Crystals that contain yttrium compared by transverse speed of sound, bulk modulus and formation energy

For 8 crystals that contain yttrium, the transverse speed of sound, bulk modulus and formation energy below were calculated with SevenNet-l3i5 in SevenNet. Such calculations leave open whether every crystal here can be made. Some exist only on paper.

```
crystal,structure,transverse speed of sound (km/s),bulk modulus (GPa),formation energy (eV/atom)
YSc2AlN4,P2/m,4.69,197.12,-1.5352
YScAl2O6,R3,4.35,174.93,-3.1463
YAl2InN4,P2/m,3.86,192.87,-0.8236
YScIn2N4,P-1,3.58,163.95,-0.7689
YGa2InO6,Cm,3.02,108.66,-2.1029
LuYO3,P2/m,2.27,145.38,-3.5437
YTi3N,Pm-3m,2.06,93.84,-0.5955
YSe,rock salt,2.00,77.46,-1.7650
```

Crystals with a higher bulk modulus mostly have a higher transverse speed of sound. An exception: YAl2InN4 has a higher bulk modulus than YScAl2O6 (192.87 GPa against 174.93 GPa), and still its transverse speed of sound of 3.86 km/s is lower than that of YScAl2O6, 4.35 km/s.